## Crystals of space group R3m: band gaps

The following table covers 6 crystals of space group R3m and gives their band gaps as calculated with WC in FLEUR MaX-R8.1. A prior PBE relaxation fixes the structures used here. We take the mean atomic mass from the formula. It is not a calculation result. The band gaps here come from WC, which usually gives values smaller than measured ones. Calculations like these leave open whether every listed crystal can be made, and some exist only on paper.

```
crystal   band gap (eV)  mean atomic mass (u)
CdHgTeSe           0.00                   130
CdHgTeS            0.00                   118
In2AsP             0.00                    84
Ga2AsP             0.62                    61
BaCaNCl            1.73                    57
Al2AsP             1.30                    40
```

A higher mean atomic mass usually goes with a smaller band gap in this set. The trend fails for BaCaNCl against Al2AsP: BaCaNCl leads in mean atomic mass (57 u against 40 u), but its band gap is larger (1.73 eV against 1.30 eV).